# Calculated electron affinity, ionisation energy and band gap for films that contain aluminium

Here are 10 films that contain aluminium with their electron affinity, ionisation energy and band gap. These values come from LDA calculations run in GPAW. Before these calculations, the structures had been relaxed with a different method, r2SCAN.

| crystal | crystal structure | film | electron affinity (eV) | ionisation energy (eV) | band gap (eV) |
|---|---|---|---|---|---|
| Al2GaAs2P(010) | Imm2 | 5.9 Å | 5.07 | 5.6 | 0.495 |
| AlAs(001) | Pa-3 | 10.4 Å | 4.33 | 5.6 | 1.279 |
| GaAlAs2(100) | Pmn2_1 | 8.1 Å | 4.32 | 5.4 | 1.060 |
| Ga3AlAs4(11-20) | P3m1 | 10.0 Å | 4.01 | 5.3 | 1.301 |
| AlGa2SbAs2(11-20) | P3m1 | 4.1 Å | 3.97 | 5.4 | 1.471 |
| AlP(11-20) | wurtzite | 9.7 Å | 3.95 | 5.8 | 1.881 |
| AlGa2Sb3(11-20) | P3m1 | 4.4 Å | 3.83 | 5.0 | 1.137 |
| AlIn2Sb3(11-20) | P3m1 | 4.5 Å | 3.79 | 5.0 | 1.190 |
| SrAl2GaAs(11-20) | P3m1 | 4.2 Å | 3.42 | 4.1 | 0.668 |
| AlN(001) | rock salt | 14.2 Å | 1.57 | 5.0 | 3.466 |

There is a general tendency for the ionisation energy to be higher when the electron affinity is larger, but it is a tendency, not a strict rule. GaAlAs2(100) and AlP(11-20) go against the trend. The electron affinity is larger for GaAlAs2(100) (4.32 eV versus 3.95 eV), but the ionisation energy of GaAlAs2(100) (5.4 eV) is lower than that of AlP(11-20) (5.8 eV).

The 6 crystals that contain arsenic have a mean electron affinity of 4.19 eV, and the rest have a mean of 3.29 eV. The electron affinity ranges from 1.57 eV for AlN(001) up to 5.07 eV for Al2GaAs2P(010).